# Table: net spin moment per atom, degree of spin polarisation near the Fermi level and density of states near the Fermi level for crystals of space group P3m1

This page gives calculated net spin moment per atom, degree of spin polarisation near the Fermi level and density of states near the Fermi level for 10 crystals of space group P3m1. The calculations were done in SIESTA 5.4.2 at the optB88-vdW level. We relaxed the structures with PBE+D3(BJ) first and then ran the calculations on them.

```
crystal   net moment per atom (μB)  degree of spin polarisation (%)  DOS within 0.2 eV of the Fermi level (states/eV per atom)
VPBr                          0.33                            97.07                                                       0.72
HfVPtTe6                      0.17                            52.33                                                       0.50
ZrHfVTe6                      0.14                            44.50                                                       0.49
HfVSnTe6                      0.16                            43.75                                                       0.59
HfTiVTe6                      0.13                            39.53                                                       0.51
VWSeS3                        0.10                            37.68                                                       0.39
HfTaVSe6                      0.12                            37.67                                                       0.45
HfTaVTe6                      0.14                            35.78                                                       0.61
V2TeS3                        0.21                            34.22                                                       0.68
VAsBr                         0.25                            26.00                                                       0.71
```

- On the whole, the net spin moment per atom and the density of states near the Fermi level go up together: a larger net spin moment per atom tends to come with a higher density of states near the Fermi level.
- HfVPtTe6 and HfTaVTe6 go the other way. Although the net spin moment per atom of HfVPtTe6 (0.17 μB) is larger than that of HfTaVTe6 (0.14 μB), the density of states near the Fermi level of HfVPtTe6 (0.50 states/eV per atom) is lower than that of HfTaVTe6 (0.61 states/eV per atom).
- In terms of net spin moment per atom, VWSeS3 sits at the low end with 0.10 μB and VPBr at the high end with 0.33 μB.